Below are the volume per atom and band gap of 12 crystals that contain sulfur. They come from CAM-B3LYP calculations in VASP.

<table>
<tr><th>crystal</th><th>volume per atom (Å³)</th><th>band gap (eV)</th></tr>
<tr><td>HgS (zinc blende)</td><td>26.2</td><td>2.689</td></tr>
<tr><td>Hg3PbS4 (P-43m)</td><td>28.5</td><td>3.519</td></tr>
<tr><td>ZnCu2SnSe2S2 (Fmm2)</td><td>22.0</td><td>3.527</td></tr>
<tr><td>PbS (zinc blende)</td><td>36.7</td><td>3.707</td></tr>
<tr><td>HgPbS2 (P-4m2)</td><td>31.1</td><td>3.711</td></tr>
<tr><td>TiZnCu2Se2S2 (Fmm2)</td><td>21.0</td><td>4.085</td></tr>
<tr><td>Al2GaAg3S6 (P31m)</td><td>18.9</td><td>5.156</td></tr>
<tr><td>AlCd2AgS4 (I-42m)</td><td>23.6</td><td>5.213</td></tr>
<tr><td>LiInS2 (R-3m)</td><td>18.7</td><td>5.470</td></tr>
<tr><td>ZnAlCdAgS4 (I-4)</td><td>22.1</td><td>5.479</td></tr>
<tr><td>AlAgS2 (P3m1)</td><td>18.6</td><td>5.660</td></tr>
<tr><td>Zn2AlAgS4 (I-42m)</td><td>20.8</td><td>5.813</td></tr>
</table>

The band gap largely runs against the volume per atom. Crystals with a larger volume per atom mostly show a smaller band gap. PbS and HgS go against this trend. The volume per atom of PbS is larger (36.7 Å³ against 26.2 Å³). Yet its band gap is larger: 3.707 eV against 2.689 eV. Another exception involves ZnAlCdAgS4 and Al2GaAg3S6. ZnAlCdAgS4 has the larger volume per atom, with 22.1 Å³ compared with 18.9 Å³ for Al2GaAg3S6. Even so, its band gap of 5.479 eV is larger than the 5.156 eV of Al2GaAg3S6. The band gap ranges from 2.689 eV for HgS to 5.813 eV for Zn2AlAgS4.